For 15 crystals of space group I4/mmm that contain chlorine, VASP calculations at the PBEsol level give the density, band gap and formation energy shown below. Mean atomic mass comes from the formula, not from the calculations.

| crystal | density (g/cm³) | band gap (eV) | formation energy (eV/atom) | mean atomic mass (u) |
|---|---|---|---|---|
| Na3Ca2Cl7 | 1.9 | 3.6 | -1.9971 | 33.11 |
| Ca4CCl4 | 2.7 | 0.7 | -1.5645 | 34.90 |
| K3Ca2Cl7 | 2.0 | 4.7 | -2.1952 | 37.13 |
| Ca2PdCl2O2 | 4.1 | 0.0 | -1.9518 | 41.35 |
| RbCl3 | 3.0 | 0.0 | -0.6459 | 47.95 |
| Rb3Ca2Cl7 | 2.6 | 4.9 | -2.2348 | 48.73 |
| Rb3CrCl6 | 2.6 | 1.5 | -1.6083 | 52.11 |
| Cs3Ca2Cl7 | 3.1 | 5.2 | -2.2892 | 60.59 |
| Ce2MnN2Cl2 | 6.4 | 0.0 | -1.5615 | 62.01 |
| Pr2MnN2Cl2 | 6.3 | 0.0 | -1.5959 | 62.24 |
| Cs2FeCl4 | 3.8 | 0.0 | -1.4842 | 66.21 |
| Cs2InAgCl4F2 | 4.4 | 1.1 | -1.7297 | 66.83 |
| Ba2Fe2Se2Cl2O | 5.5 | 0.0 | -1.4180 | 70.13 |
| Cs2NaLaBr4Cl2 | 3.8 | 4.4 | -2.0503 | 81.82 |
| Pb4CCl4 | 7.5 | 0.0 | -0.2407 | 109.18 |

In the series Na3Ca2Cl7 3.6 eV, K3Ca2Cl7 4.7 eV, Rb3Ca2Cl7 4.9 eV, Cs3Ca2Cl7 5.2 eV, one element moves down its group and the band gap rises at each step. As band gap rises, formation energy mostly falls. Against this tendency, the band gap of Ca4CCl4 exceeds that of Ca2PdCl2O2 (0.7 eV against 0.0 eV), while its formation energy is higher: -1.5645 eV/atom against -1.9518 eV/atom. Averaged over the 6 crystals that contain calcium, the band gap is 3.2 eV. Over the remaining crystals it is 0.8 eV.